# Films with (110) faces: work function, maximum atomic spin moment and density of states near the Fermi level

Here are calculated work function, maximum atomic spin moment and density of states near the Fermi level for 15 films with (110) faces. The calculations were done with PBE in VASP.

| crystal | crystal structure | film | work function (eV) | max. spin moment of an atom (μB) | DOS within 0.2 eV of the Fermi level (states/eV per atom) |
|---|---|---|---|---|---|
| CoSi(110) | CsCl type | 17.7 Å | 4.816 | 0.64 | 0.677 |
| Zn2CuO3(110) | – | 10 Å, Cu at the surface | 5.762 | 0.42 | 0.331 |
| Ti2W3(110) | – | 11 Å, Ti at the surface | 4.361 | 0.36 | 1.103 |
| FeRh(110) | CsCl type | 4.3 Å | 4.701 | 3.24 | 0.805 |
| VAu4(110) | I4/m | 9.2 Å | 4.871 | 2.13 | 0.868 |
| Al5CoNi4(110) | P4/m | 9.1 Å | 4.280 | 0.12 | 0.567 |
| FeCo(110) | CsCl type | 10.1 Å | 4.816 | 2.88 | 0.663 |
| Li3Al2Fe3(110) | – | 8 Å, Li at the surface | 3.435 | 2.20 | 0.724 |
| FePd(110) | P4/mmm | 9.6 Å | 4.546 | 3.14 | 0.893 |
| FeCo3B2(110) | Fmm2 | 3.6 Å | 4.394 | 2.67 | 0.798 |
| Ta2CoMo(110) | Heusler | 6.7 Å | 4.600 | 1.10 | 1.004 |
| Fe2CoAu(110) | Pmmm | 6.5 Å | 4.737 | 2.90 | 0.985 |
| CrAu4(110) | I4/m | 9.3 Å | 5.020 | 3.62 | 0.462 |
| Fe5Ni4Pt(110) | Pmmm | 4.2 Å | 4.812 | 2.89 | 1.065 |
| FeNi2(110) | I4/mmm | 3.6 Å | 4.700 | 2.98 | 1.171 |

Maximum atomic spin moment ranges from 0.12 μB for Al5CoNi4(110) up to 3.62 μB for CrAu4(110). I see no clear relation between maximum atomic spin moment and work function in this table. The 8 crystals that contain iron have a mean maximum atomic spin moment of 2.86 μB. The others average 1.20 μB.